I calculated the maximum zone-centre phonon frequency without LO shift and mean nearest-neighbour distance of 16 crystals of space group C2/m with PET-MAD-S 1.6, using UPET, and the values are collected in the table below.

```
crystal	max. phonon at Γ, no LO shift (cm⁻¹)	mean nearest-neighbour distance (Å)
Y3Ga2N5	654.8	2.103
TaMo5N6	539.0	2.175
Hf2SiGeO8	856.5	1.861
TiMoN2	555.0	2.145
SiSn3Se8	336.8	2.545
Hf3S4	371.0	2.557
ZrWSi4	373.4	2.628
Sc3AlIn2N6	680.0	2.183
Y2Al3As2	282.8	2.733
Ti2MoSnS8	384.9	2.439
ZrTiNb2N4	584.6	2.167
Zr8CN7	566.8	2.293
WMo6	215.1	2.733
Li3In2Bi2	367.7	2.862
RbAu3S2	380.4	2.485
LuZrAu4	173.1	2.921
```

I see a general trend: a larger mean nearest-neighbour distance usually comes with a lower maximum zone-centre phonon frequency without LO shift. Sc3AlIn2N6 and TiMoN2 don't fit the trend. Although Sc3AlIn2N6 has the larger mean nearest-neighbour distance (2.183 Å versus 2.145 Å), its maximum zone-centre phonon frequency without LO shift is higher: 680.0 cm⁻¹ against 555.0 cm⁻¹.